The following density and volume per atom values were obtained from GPAW 26.7.0 calculations with r2SCAN. The set comprised 15 crystals that contain nitrogen. The mean atomic mass column was taken from the formula, not from the calculations.

| crystal | structure | density (g/cm³) | mean atomic mass (u) | volume per atom (Å³) |
|---|---|---|---|---|
| InB3N4 | P-43m | 5.3 | 25.41 | 8.031 |
| HfVMo2N4 | Pmm2 | 9.9 | 59.67 | 10.009 |
| Sc2AlN3 | I4/mmm | 4.2 | 26.49 | 10.512 |
| NbMoCN | P4/mmm | 8.4 | 53.72 | 10.564 |
| TaNb7N8 | Pmm2 | 9.2 | 58.96 | 10.615 |
| NbCrN | P4/nmm | 7.9 | 52.97 | 11.090 |
| TiN | zinc blende | 4.3 | 30.94 | 12.032 |
| YSc2N3 | I4/mmm | 4.9 | 36.81 | 12.570 |
| CaHfN2 | I4_1/amd | 7.9 | 61.65 | 12.927 |
| TaN | wurtzite | 12.5 | 97.48 | 12.947 |
| MgGe2SnN4 | Cm | 5.3 | 43.04 | 13.434 |
| ScTaN2O | Cmmm | 5.5 | 53.98 | 16.256 |
| Al2InP2N | I-4m2 | 3.8 | 40.79 | 17.849 |
| CsN3 | P4/mmm | 3.2 | 43.73 | 22.807 |
| In6Sb2As2PN | Cm | 5.7 | 93.94 | 27.305 |

The density ranged from 3.2 g/cm³ for CsN3 to 12.5 g/cm³ for TaN. A higher mean atomic mass mostly went together with a higher density. CsN3 and InB3N4 went against this trend. CsN3 had the higher mean atomic mass of the two (43.73 u against 25.41 u), yet its density was lower: 3.2 g/cm³ against 5.3 g/cm³. Although CsN3 had heavier atoms than InB3N4, it was less dense. The volume per atom explained this: 22.807 Å³ for CsN3 and 8.031 Å³ for InB3N4. As density is mean atomic mass over volume per atom, the volume difference was the reason. The 3 crystals that contain tantalum had a mean density of 9.1 g/cm³, the others one of 5.9 g/cm³.